# Point defects in crystals that contain oxygen: gap between filled and empty levels and maximum atomic spin moment

For 12 point defects in crystals that contain oxygen, gap between filled and empty levels and maximum atomic spin moment were computed at the HSE06 level using VASP and are summarized in the table. Input structures were relaxed with PBE in a separate step.

| crystal | crystal structure | defect | gap between filled and empty levels (eV) | max. spin moment of an atom (μB) |
|---|---|---|---|---|
| SrZrO3 | cubic perovskite | 16.7% N | 0.00 | 0.569 |
| NaNbO3 | R3c | 16.7% N | 0.00 | 0.616 |
| LiMnO2 | Pmmn | Li interstitial, cell of 33 atoms | 0.00 | 4.151 |
| MgZnO2 | P3m1 | Zn vacancy, cell of 35 atoms | 0.04 | 0.379 |
| CrBiO3 | R32 | Bi vacancy, cell of 29 atoms | 0.19 | 2.973 |
| Mg3ZnO4 | P-42m | Zn vacancy, −1% biaxial strain in the (001) plane, cell of 31 atoms | 0.21 | 0.385 |
| GeO2 | Pa-3 | Ge vacancy, cell of 23 atoms | 0.25 | 0.431 |
| HfSn3O8 | Pmmm | Sn vacancy (site 3 of 3), cell of 23 atoms | 0.27 | 0.577 |
| SnSiO4 | Cmmm | Ag-doped, cell of 24 atoms | 0.54 | 0.180 |
| CaV2O6 | C2/m | 25% Mo | 0.85 | 0.662 |
| SrSb2O6 | P-31m | Sb vacancy, cell of 26 atoms | 1.21 | 0.657 |
| SiGeO4 | C2 | 12.5% N | 2.95 | 0.577 |

No correlation between gap between filled and empty levels and maximum atomic spin moment can be identified from these values.